# Point defects in crystals that contain germanium: density of states near the Fermi level, change in volume per atom and distance to the site's neighbours

The values below are calculated, not measured. They give the density of states near the Fermi level, change in volume per atom and distance to the site's neighbours of 15 point defects in crystals that contain germanium, from r2SCAN runs in the unnamed plane-wave code.

```
crystal     crystal structure                                            defect  DOS within 0.4 eV of the Fermi level (states/eV per atom)  change in volume (%)  mean distance to neighbours (Å)
PdGe                     Pnma                                          6.25% Si                                                      0.269                -0.520                             2.62
Hf2Ge                  I4/mcm                        Sb-doped, cell of 24 atoms                                                      0.371                 1.756                             2.87
Zn3Ni3Ge2                Pmm2                                            25% Si                                                      0.389                -1.386                             2.57
NiPt5SiGe3               Amm2                        Sb-doped, cell of 30 atoms                                                      0.375                 1.806                             2.66
Si6GeC5                    Cm                        As-doped, cell of 36 atoms                                                      0.135                 4.342                             1.97
BeCu2GeSe4              I-42m                        Sb-doped, cell of 32 atoms                                                      0.189                 1.460                             2.51
SiGe3Sn2                 P3m1                                            25% In                                                      0.166                -0.333                             2.65
ThNi2Ge2               I4/mmm  10% Sb, +0.75% biaxial strain in the (001) plane                                                      0.547                 1.363                             2.61
Sc5Ge3               P6_3/mcm                        Zr-doped, cell of 32 atoms                                                      0.604                 0.047                             2.88
TaGe2                  P6_222                        Bi-doped, cell of 27 atoms                                                      0.303                 2.786                             2.90
Fe3Ge                   Fm-3m                        Sn-doped, cell of 32 atoms                                                      0.787                 2.068                             2.59
Ni2Ge                P6_3/mmc                        As-doped, cell of 36 atoms                                                      0.558                 0.328                             2.52
BaAg2Ge2               I4/mmm                                            10% Ga                                                      0.369                 0.073                             2.66
V3Ge                    Pm-3n                        As-doped, cell of 32 atoms                                                      1.151                -0.202                             2.64
Mo3Si5Ge                 Fmm2                        As-doped, cell of 27 atoms                                                      0.153                 0.935                             2.66
```

The distance to the site's neighbours is largest for Bi-doped TaGe2 (2.90 Å) and smallest for As-doped Si6GeC5 (1.97 Å). We see no clear link between the density of states near the Fermi level and the distance to the site's neighbours in these data.